Computed values for point defects in crystals that contain arsenic: change in volume per atom, density of states near the Fermi level and distance to the site's neighbours

This table collects the calculated change in volume per atom, density of states near the Fermi level and distance to the site's neighbours of 8 point defects in crystals that contain arsenic. All values come from r2SCAN calculations carried out in VASP.

```
crystal     crystal structure                      defect  change in volume (%)  DOS within 0.4 eV of the Fermi level (states/eV per atom)  mean distance to neighbours (Å)
Nb3As                   Pm-3n                    12.5% Ge                 0.172                                                       0.73                           2.8678
BaRh2As2               I4/mmm  Sr-doped, cell of 25 atoms                -1.176                                                       0.65                           3.6890
SrCu2As2                P-3m1                     16.7% S                -1.376                                                       0.61                           2.4594
BaRu2As2               I4/mmm                      25% Zn                -0.912                                                       0.51                           2.4948
WMoAs2P2                   Cm                    12.5% Te                 2.056                                                       0.24                           2.6448
Ga6AsP2N3                P3m1                    16.7% Mg                 0.842                                                       0.14                           2.4613
GaIn2SbAs2               P3m1                    12.5% Sn                 1.291                                                       0.12                           2.6757
YAs                 rock salt  Sb-doped, cell of 32 atoms                 1.316                                                       0.08                           3.0041
```

- Where the change in volume per atom is larger, the density of states near the Fermi level is generally lower.
- Compare Nb3As with 12.5% Ge with SrCu2As2 with 16.7% S: the change in volume per atom is 0.172 % for Nb3As with 12.5% Ge and -1.376 % for SrCu2As2 with 16.7% S, so larger for Nb3As with 12.5% Ge, whereas the density of states near the Fermi level of Nb3As with 12.5% Ge, 0.73 states/eV per atom, is higher than that of SrCu2As2 with 16.7% S, 0.61 states/eV per atom.
- Of the crystals listed, WMoAs2P2 with 12.5% Te has the largest change in volume per atom (2.056 %) and SrCu2As2 with 16.7% S the smallest change in volume per atom (-1.376 %).